The table lists 6 single layers with their in-plane Young's modulus, band gap, ionisation energy and mean nearest-neighbour distance. Every value comes from my PBE+D4 calculations in VASP.

```
crystal  in-plane Young's modulus (N/m)  band gap (eV)  ionisation energy (eV)  mean nearest-neighbour distance (Å)
Sb2S3                             74.21            0.8                     5.8                               2.7018
Bi2S3                             69.30            1.1                     6.4                               2.7758
Sb2Se3                            68.51            0.6                     5.4                               2.8287
Bi2Se3                            62.65            0.9                     5.9                               2.8985
P                                 57.72            0.7                     4.9                               2.2149
As                                37.46            0.3                     4.1                               2.4720
```

Where the in-plane Young's modulus is higher, the ionisation energy is mostly higher as well. Compare Sb2S3 with Bi2S3. The in-plane Young's modulus of Sb2S3 is 74.21 N/m, that of Bi2S3 69.30 N/m, but the ionisation energy of Sb2S3, 5.8 eV, is lower than that of Bi2S3, 6.4 eV. I get the highest in-plane Young's modulus for Sb2S3 (74.21 N/m) and the lowest in-plane Young's modulus for As (37.46 N/m).